For 8 crystals of space group Cmcm that contain arsenic, we calculated lattice parameter c and band gap with PBE, using VASP 6.6.1. The results are given in the following table.

```
crystal	c (Å)	band gap (eV)
Cs2PdAs2	6.46	0.94
TaAsO4	6.21	1.81
K2AgAs	6.14	1.06
Na2AuAs	5.86	0.38
Na2PtAs2	5.59	0.00
Na2NiAs2	5.33	0.00
Ti2As2O	5.11	0.00
Li2NiAs2	4.91	0.00
```

The 3 crystals that contain sodium have a mean band gap of 0.13 eV, the others one of 0.76 eV. There is a general tendency for the lattice parameter c to be larger in crystals whose band gap is larger. Not every pair follows the rule. For TaAsO4 the band gap is 1.81 eV and for Cs2PdAs2 it is 0.94 eV, yet the lattice parameter c of TaAsO4 (6.21 Å) is smaller than that of Cs2PdAs2 (6.46 Å).